The lattice parameter a, lattice parameter b and density below are computed values. We got them with PBEsol in GPAW, for 14 crystals of space group C222 that contain oxygen. The mean atomic mass is here for reference. It's fixed by the formula, not computed.

```
crystal    mean atomic mass (u)  a (Å)    b (Å)  density (g/cm³)
Zr2HfGeO8                  46.8  5.518  10.3616              5.9
ZrSi3O8                    25.3  5.137   9.0553              4.2
TiSi2O6                    22.2  5.175   9.4553              2.3
Ti2GeO6                    29.4  5.667   9.7286              2.6
TiGe2O6                    32.1  5.435   9.7811              3.0
Si2GeO6                    25.0  5.172   9.0841              2.8
Ti2CO6                     22.6  5.446   8.6887              2.5
Ti2SnO6                    34.5  5.744  10.2294              2.7
Sn2CO6                     38.4  5.380   9.0428              3.9
ZrGe2O6                    36.9  5.473  10.2492              3.1
ZrNb3O8                    41.5  5.706   8.9870              5.6
SiC2O6                     16.5  4.369   8.1374              2.8
HfTa2VO8                   59.9  5.595   9.8952              7.7
ZrHfTi2O8                  41.1  5.499  10.0878              5.4
```

The lattice parameter a runs from 4.369 Å for SiC2O6 up to 5.744 Å for Ti2SnO6. Now compare the lattice parameter a with the mean atomic mass. A larger lattice parameter a mostly comes with a higher mean atomic mass. Here's an exception. The lattice parameter a of Ti2GeO6, 5.667 Å, is larger than the 5.380 Å of Sn2CO6. Even so, the mean atomic mass of Ti2GeO6 is lower: 29.4 u, where Sn2CO6 has 38.4 u.